# Calculated mean nearest-neighbour distance and work function of sheets that contain tantalum

This table gathers calculated values of the mean nearest-neighbour distance and work function for 7 sheets that contain tantalum. All of them come from rev-vdW-DF2 calculations run in CP2K 2026.2.

| crystal | form | mean nearest-neighbour distance (Å) | work function (eV) |
|---|---|---|---|
| TaWS4 | 2 layers | 2.4289 | 5.9 |
| TaS2 | turned 180°, S over Ta | 2.4757 | 6.2 |
| TaSnS4 | single layer | 2.4972 | 6.0 |
| TaWTe3S | single layer | 2.6076 | 5.0 |
| HfTaSe4 | 2 layers | 2.6243 | 5.0 |
| TaBiSe4 | single layer | 2.6484 | 5.7 |
| TaMoTe4 | single layer | 2.8021 | 5.0 |

As a broad tendency, the crystals with a larger mean nearest-neighbour distance are the ones with a smaller work function, though not in every case. A counterexample appears with TaBiSe4 and TaWTe3S: with 2.6484 Å against 2.6076 Å, TaBiSe4 has the larger mean nearest-neighbour distance, and still its work function is larger, at 5.7 eV compared with 5.0 eV. The largest mean nearest-neighbour distance in this set belongs to TaMoTe4 (2.8021 Å), and the smallest mean nearest-neighbour distance belongs to TaWS4 (2.4289 Å).